This table shows the surface energy and density of states near the Fermi level of 7 films that contain tantalum. None of the values is measured: all were calculated in CP2K with PBE.

| crystal | crystal structure | film | surface energy (J/m²) | DOS within 0.2 eV of the Fermi level (states/eV per atom) |
|---|---|---|---|---|
| TaAl3(100) | I4/mmm | 3.9 Å | 2.0 | 1.005 |
| TaSiGe(0001) | P3_212 | 6.6 Å | 2.1 | 0.766 |
| Ta2Si(101) | I4/mcm | 9.8 Å | 2.6 | 0.829 |
| TaC(001) | rock salt | 11.2 Å | 1.7 | 0.332 |
| TaNbC2(10-10) | R-3m | 5.5 Å | 3.2 | 0.357 |
| Ta2NbTe6(010) | Cm | 3.6 Å | 0.4 | 0.824 |
| TaAlNiRu(110) | P4mm | 6.4 Å | 1.9 | 0.843 |

The density of states near the Fermi level and the surface energy seem to vary independently of each other in this table.